The table below lists the formation energy and mean nearest-neighbour distance of 13 crystals of space group Pm-3, as calculated with PBEsol in Quantum ESPRESSO.

<table>
<tr><th>crystal</th><th>formation energy (eV/atom)</th><th>mean nearest-neighbour distance (Å)</th></tr>
<tr><td>Ta6SnSb</td><td>-0.1141</td><td>2.694</td></tr>
<tr><td>Nb6InCd</td><td>0.0777</td><td>2.691</td></tr>
<tr><td>Ta6AuPd</td><td>-0.1219</td><td>2.640</td></tr>
<tr><td>Ta6CuAu</td><td>0.0232</td><td>2.627</td></tr>
<tr><td>Nb6GaPt</td><td>-0.3287</td><td>2.613</td></tr>
<tr><td>Nb6GaPb</td><td>-0.0571</td><td>2.609</td></tr>
<tr><td>NbW7</td><td>0.1320</td><td>2.597</td></tr>
<tr><td>AgPtW6</td><td>0.2510</td><td>2.564</td></tr>
<tr><td>CuPtW6</td><td>0.1244</td><td>2.529</td></tr>
<tr><td>CoPtW6</td><td>0.0844</td><td>2.514</td></tr>
<tr><td>V6FePt</td><td>-0.3359</td><td>2.357</td></tr>
<tr><td>V6FePd</td><td>-0.1829</td><td>2.353</td></tr>
<tr><td>V6FeNi</td><td>-0.1969</td><td>2.350</td></tr>
</table>

For the crystals listed here, the formation energy cannot be predicted from the mean nearest-neighbour distance in any clear way. The mean nearest-neighbour distance ranges from 2.350 Å for V6FeNi to 2.694 Å for Ta6SnSb.

If one element is taken down its group as in V6FeNi 2.350 Å, V6FePd 2.353 Å, V6FePt 2.357 Å, each step is accompanied by a rise in mean nearest-neighbour distance. If Nb6GaPt is compared with Nb6GaPb, the values of mean nearest-neighbour distance, 2.613 Å and 2.609 Å, are seen to be close, while those of formation energy, -0.3287 eV/atom and -0.0571 eV/atom, are not.